# Computed minimum direct gaps for crystals with the wurtzite structure

Below: minimum direct gaps for 13 crystals with the wurtzite structure, as calculated with PBEsol in GPAW. Before these runs, the structures had been relaxed using PBE. Unlike the other columns, the mean atomic mass followed directly from the formula.

```
crystal  mean atomic mass (u)  minimum direct gap (eV)
GaAs                       72                     0.17
ZnTe                       96                     1.04
BP                         21                     2.69
AlP                        29                     2.30
BN                         12                     8.19
SiGe                       50                     0.39
ZnSe                       72                     1.09
SiC                        20                     3.82
ZnO                        41                     0.62
AlN                        20                     3.96
InP                        73                     0.42
CdSe                       96                     0.41
BeTe                       68                     2.69
```

In most cases, a crystal with a larger minimum direct gap showed a lower mean atomic mass. Against this tendency, the mean atomic mass of ZnTe (96 u) was higher than that of SiGe (50 u), even though ZnTe had the larger minimum direct gap (1.04 eV against 0.39 eV). Another exception was found for ZnSe and ZnO. ZnSe showed a larger minimum direct gap than ZnO, 1.09 eV against 0.62 eV, while its mean atomic mass was higher, 72 u against 41 u. BN came out with the largest minimum direct gap (8.19 eV), while GaAs had the smallest minimum direct gap (0.17 eV).